**Table: maximum shift of a host atom and outward shift of the neighbours of point defects in crystals that contain niobium**

The 10 point defects in crystals that contain niobium in the following table were each treated with PBE+D3(BJ) in GPAW 26.7.0, and the table shows the calculated maximum shift of a host atom and outward shift of the neighbours.

| crystal | crystal structure | defect | max. shift of a host atom (Å) | mean outward shift of neighbours (Å) |
|---|---|---|---|---|
| NbS2 | P6_3/mmc | Nb vacancy, cell of 23 atoms | 0.06 | 0.01 |
| NbWSe2S2 | P-6m2 | Nb vacancy, cell of 23 atoms | 0.05 | -0.02 |
| TaNbW2Se8 | P-6m2 | W vacancy, cell of 35 atoms | 0.06 | 0.01 |
| TaNbTe4 | P-6m2 | Te vacancy (next to 3 Nb), cell of 23 atoms | 0.44 | 0.25 |
| NbWSe4 | Pmmn | Nb vacancy, cell of 23 atoms | 0.06 | 0.00 |
| NbSnSe4 | P-3m1 | Se vacancy (next to 3 Sn), cell of 23 atoms | 0.54 | -0.05 |
| TaNbTe2S2 | P-6m2 | Nb vacancy, cell of 23 atoms | 0.09 | -0.04 |
| NbWMo2S8 | P3m1 | S vacancy (site 6 of 8), cell of 35 atoms | 0.08 | 0.00 |
| NbWS4 | P-6m2 | W-on-Nb antisite, cell of 24 atoms | 0.05 | -0.03 |
| TaNbSe3S | P3m1 | Nb vacancy, cell of 23 atoms | 0.10 | 0.02 |

No clear trend links the maximum shift of a host atom to the outward shift of the neighbours in these results. The largest outward shift of the neighbours here is that of the Te vacancy in TaNbTe4, 0.25 Å, and the smallest is found for the Se vacancy in NbSnSe4, -0.05 Å. The 4 crystals that contain tantalum have a mean outward shift of the neighbours of 0.06 Å, compared with -0.01 Å for the others.